## Worked example: effective hole mass and volume per atom of crystals of space group Pm

The table below lists the effective hole mass and volume per atom of 7 crystals of space group Pm, all calculated with PBE+D3(BJ) in GPAW 26.7.0.

| crystal | hole mass (mₑ) | volume per atom (Å³) |
|---|---|---|
| GaIn3Se4 | 0.113 | 27.9 |
| Al5Ga2InTe3Se5 | 0.288 | 27.3 |
| ScNbP2I2 | 0.555 | 26.8 |
| W3MoTe2Se6 | 1.020 | 21.5 |
| Mo4Te2SeS5 | 0.916 | 19.2 |
| W3MoSe4S4 | 0.781 | 18.6 |
| Mo4Se3S5 | 0.812 | 18.2 |

If we order the crystals by volume per atom, the effective hole mass mostly falls along the list. Check W3MoTe2Se6 and W3MoSe4S4 for yourself. W3MoTe2Se6 has the larger volume per atom (21.5 Å³, against 18.6 Å³ for W3MoSe4S4), yet its effective hole mass (1.020 mₑ) is larger than that of W3MoSe4S4 (0.781 mₑ).